Here are 6 crystals of three elements with their product of resistivity and mean free path, Drude plasma energy, density and volume per atom. None of these numbers were measured. They come from PBE calculations run in VASP.

| crystal | structure | resistivity × mean free path (×10⁻¹⁶ Ω m²) | Drude plasma energy (eV) | density (g/cm³) | volume per atom (Å³) |
|---|---|---|---|---|---|
| CuPdSn | I4/mmm | 11.09 | 6.3 | 9.3 | 17.19 |
| TiTaB2 | R-3m | 9.00 | 6.2 | 8.8 | 11.88 |
| CoCu2Ag | Cmmm | 8.74 | 5.8 | 9.2 | 13.25 |
| Sr2CdHg | Heusler | 15.59 | 4.6 | 6.1 | 33.04 |
| TiAl2Ru3 | P-3m1 | 10.77 | 4.4 | 8.1 | 13.91 |
| CdNi3N | Pm-3m | 14.37 | 3.3 | 8.7 | 11.51 |

Sort the crystals by density, and the Drude plasma energy mostly climbs along with it. The tendency does not hold for CdNi3N and Sr2CdHg. With 8.7 g/cm³ against 6.1 g/cm³, CdNi3N has the higher density, but with 3.3 eV against 4.6 eV, its Drude plasma energy is lower. Compare TiTaB2 and CdNi3N. Their density barely differs: 8.8 g/cm³ against 8.7 g/cm³. Their Drude plasma energy does: 6.2 eV against 3.3 eV. The density ranges from 6.1 g/cm³ for Sr2CdHg up to 9.3 g/cm³ for CuPdSn.